r2SCAN calculations in VASP 6.6.1 give the substitution energy and distance to the site's neighbours of the 12 point defects in crystals that contain arsenic listed here.

\begin{tabular}{lrrrr}
\hline
crystal & crystal structure & defect & substitution energy (eV) & mean distance to neighbours (Å) \\
\hline
YCuAsP & P4/nmm & Hf-doped, cell of 32 atoms & 1.22 & 2.9561 \\
CdAs2 & I4\_122 & Pb-doped, cell of 24 atoms & 1.27 & 2.8990 \\
Ca2AsCl & P3m1 & Se-doped, cell of 36 atoms & 1.82 & 2.8706 \\
In3AsP2 & P-3m1 & Se-doped, cell of 24 atoms & -1.30 & 2.8574 \\
AlAs & rock salt & Cd-doped, cell of 32 atoms & 0.72 & 2.7598 \\
Ga3Sb2As & I-4m2 & Se-doped, cell of 30 atoms & 0.31 & 2.6303 \\
MgGeAs2 & I-42d & Ag-doped, cell of 40 atoms & 2.06 & 2.5728 \\
CaCuAs & P6\_3/mmc & Te-doped, cell of 24 atoms & 0.86 & 2.5582 \\
KHgAs & P6\_3/mmc & Al-doped, cell of 24 atoms & 0.14 & 2.4619 \\
InAs & zinc blende & Pd-doped, cell of 32 atoms & 1.92 & 2.4612 \\
Al2Ga3As5 & R3m & Fe-doped, cell of 30 atoms & 1.64 & 2.4308 \\
In4AsP3 & R3m & Al-doped, cell of 32 atoms & -0.56 & 2.4224 \\
\hline
\end{tabular}

Ag-doped MgGeAs2 has the highest substitution energy, 2.06 eV, and Se-doped In3AsP2 the lowest, −1.30 eV. In this table, substitution energy and distance to the site's neighbours show no clear relation. The 3 crystals that contain phosphorus have a mean substitution energy of −0.21 eV, the others one of 1.19 eV.